## Films with (100) faces: electron affinity and ionisation energy

Here we compare 18 films with (100) faces. For each one the table gives the electron affinity and ionisation energy. The values come from PBE calculations in CP2K. PBEsol provides the relaxed structures. The calculations here start from them.

```
crystal	crystal structure	film	electron affinity (eV)	ionisation energy (eV)
TiO2(100)	P2_1/c	14.1 Å	5.33	7.603
TiSiO4(100)	Cmmm	9.4 Å	6.70	7.454
ZnCl2(100)	Pna2_1	12.8 Å	3.88	7.094
CaLi2GeO4(100)	I-42m	10.3 Å	3.37	6.970
LaNbSi2O8(100)	I-4m2	3.4 Å	5.53	6.741
In2O3(100)	Pbcn	4.0 Å	5.18	6.127
KLaTi2O6(100)	I-42m	10.9 Å	3.72	6.125
LiInO2(100)	I4_1/amd	10.8 Å	3.64	5.539
Al4GaAs5(100)	Imm2	8.0 Å	4.17	5.320
PdSeS(100)	Pca2_1	8.5 Å	5.02	5.098
In3As2N(100)	Imm2	8.1 Å	4.25	5.029
SiGe(100)	I-4m2	3.9 Å, H-capped	2.91	5.006
Si2GeC(100)	Pmn2_1	9.7 Å	4.63	4.981
PtSnTe4(100)	C2/m	5.5 Å	4.74	4.839
AlIn2Sb2As(100)	Imm2	6.6 Å	4.52	4.655
Pb5TeSe4(100)	C2/m	6.3 Å	3.97	4.502
Sn2Pb3Te4Se(100)	I4mm	6.7 Å	4.14	4.230
Mg3Zn2O5(100)	C2/m	13.0 Å	4.00	4.132
```

The ionisation energy ranges from 4.132 eV for Mg3Zn2O5(100) to 7.603 eV for TiO2(100). Compare the electron affinity with the ionisation energy. No clear trend links them in this set. The mean ionisation energy is 7.061 eV for the 3 crystals that contain titanium and 5.351 eV for all others.